Calculated density and mean nearest-neighbour distance for crystals that contain oxygen

The table lists 7 crystals that contain oxygen together with their density and mean nearest-neighbour distance, as calculated with SevenNet-l3i5 in SevenNet.

```
crystal,structure,density (g/cm³),mean nearest-neighbour distance (Å)
HfGeO3,cubic perovskite,7.3,2.214
La2MnFeO6,P4/mmm,6.5,2.133
ScIn3O6,R3,6.2,2.128
HfTi2GeO8,Pmmm,6.0,1.957
Na3Ta2NbO9,P-3m1,5.8,2.157
MgSnO3,C2/m,5.1,2.026
LiNbZnO4,P4_322,4.7,1.951
```

As a rough rule here, the larger the mean nearest-neighbour distance, the higher the density. Compare Na3Ta2NbO9 with ScIn3O6. The mean nearest-neighbour distance is larger for Na3Ta2NbO9 (2.157 Å against 2.128 Å), but the density of Na3Ta2NbO9 is lower (5.8 g/cm³ against 6.2 g/cm³). None of the other crystals reaches the density of HfGeO3, which is 7.3 g/cm³, and none goes below that of LiNbZnO4, which is 4.7 g/cm³. The mean nearest-neighbour distance barely separates HfTi2GeO8 from LiNbZnO4, at 1.957 Å and 1.951 Å, while the density does, at 6.0 g/cm³ and 4.7 g/cm³.